## Calculated effective electron mass and volume per atom of crystals of space group Amm2

I've put the effective electron mass and volume per atom of 8 crystals of space group Amm2 into the table below. The figures come from r2SCAN+D3(BJ) calculations run in the unnamed plane-wave code. The mean atomic mass follows from the formula alone and needs no calculation of this kind.

```
crystal      mean atomic mass (u)  electron mass (mₑ)  volume per atom (Å³)
NaYZr2O6                       39                0.51                 13.85
Zn3CdO4                        47                0.16                 13.26
B2PN                           17                0.47                 12.53
BaSrZn2S2O2                    56                0.43                 18.24
Zn3CdS2O2                      51                0.19                 16.99
Al3PN2                         23                0.26                 18.12
B3PN2                          15                0.27                 11.25
Ag5PS4I2                       79                0.23                 23.60
```

Ag5PS4I2 has the largest volume per atom in the table, at 23.60 Å³, and B3PN2 the smallest, at 11.25 Å³. In most cases a higher mean atomic mass goes with a larger volume per atom, although there are exceptions. Zn3CdO4 goes against this: its mean atomic mass is higher than that of Al3PN2 (47 u against 23 u), yet its volume per atom is smaller (13.26 Å³ against 18.12 Å³). The 3 crystals that contain sulfur have a mean volume per atom of 19.61 Å³, compared with 13.80 Å³ for the rest.